**Films that contain sodium: mean nearest-neighbour distance, electron affinity and minimum direct gap**

The data set covers 9 films that contain sodium. For each crystal it gives mean nearest-neighbour distance, electron affinity and minimum direct gap, calculated with r2SCAN using VASP 6.6.1.

| crystal | crystal structure | film | mean nearest-neighbour distance (Å) | electron affinity (eV) | minimum direct gap (eV) |
|---|---|---|---|---|---|
| Na3SbS4(001) | I-43m | 7.1 Å | 2.5452 | 3.99 | 2.7 |
| NaNO2(110) | Imm2 | 15.2 Å | 1.5494 | 3.23 | 2.8 |
| NaAlSi(100) | P4/nmm | 8.2 Å | 2.6893 | 3.19 | 0.3 |
| NaLuS2(11-20) | R-3m | 5.8 Å | 2.6415 | 2.61 | 2.2 |
| Na4ZnCdS4(001) | I222 | 10.9 Å | 2.5558 | 2.31 | 2.8 |
| Na2Se(110) | antifluorite | 9.7 Å | 2.8677 | 2.19 | 2.7 |
| CsNa2Bi(110) | Heusler | 5.7 Å | 3.2917 | 1.68 | 0.4 |
| KNaTe(001) | Pnma | 4.6 Å | 3.1283 | 0.93 | 2.3 |
| RbNaF2(110) | P4/mmm | 7.9 Å | 2.4367 | 0.54 | 5.2 |

The minimum direct gaps mostly run against the mean nearest-neighbour distances. A crystal with a larger mean nearest-neighbour distance usually has a smaller minimum direct gap. Na2Se(110) and NaLuS2(11-20) are one exception to this. The mean nearest-neighbour distance of Na2Se(110) is larger (2.8677 Å against 2.6415 Å). Its minimum direct gap is larger (2.7 eV against 2.2 eV). The mean nearest-neighbour distance ranges from 1.5494 Å for NaNO2(110) to 3.2917 Å for CsNa2Bi(110).